Below are the longitudinal speed of sound and volume per atom of 13 crystals that contain silicon. All values were calculated with PET-OMAD-S using UPET 0.3.1.

| crystal | structure | longitudinal speed of sound (km/s) | volume per atom (Å³) |
|---|---|---|---|
| Ti2NbVSi4 | Pmmm | 6.498 | 14.17 |
| Zr2SiC | Pmc2_1 | 7.015 | 14.32 |
| Zr2SiGe | P2_1/m | 5.988 | 17.80 |
| Si4Ge2SnC3 | Cm | 7.077 | 15.09 |
| SiPb3 | P-4m2 | 2.545 | 35.29 |
| TiTaSi2 | P-6m2 | 5.744 | 15.11 |
| NbV2Si6 | C222 | 8.191 | 13.14 |
| TaW2Si6 | Fmmm | 6.464 | 13.70 |
| SiO2 | rutile | 11.428 | 7.86 |
| SiGe3Sn2 | Imm2 | 4.290 | 26.01 |
| NbW2Si6 | Fmmm | 6.811 | 13.70 |
| TiVWSi6 | P2 | 7.393 | 13.16 |
| SiGeSnN4 | I2_12_12_1 | 7.049 | 11.84 |

Where the volume per atom is larger, the longitudinal speed of sound is usually lower. A case that breaks the pattern is Si4Ge2SnC3 next to TaW2Si6. Its volume per atom is larger, 15.09 Å³ compared with 13.70 Å³, and still its longitudinal speed of sound is higher, 7.077 km/s compared with 6.464 km/s.

A further exception is TiVWSi6 compared with SiGeSnN4. Although the volume per atom of TiVWSi6 is larger (13.16 Å³ versus 11.84 Å³), its longitudinal speed of sound is higher (7.393 km/s versus 7.049 km/s). SiPb3 comes out on top for volume per atom with 35.29 Å³, while SiO2 sits at the bottom with 7.86 Å³.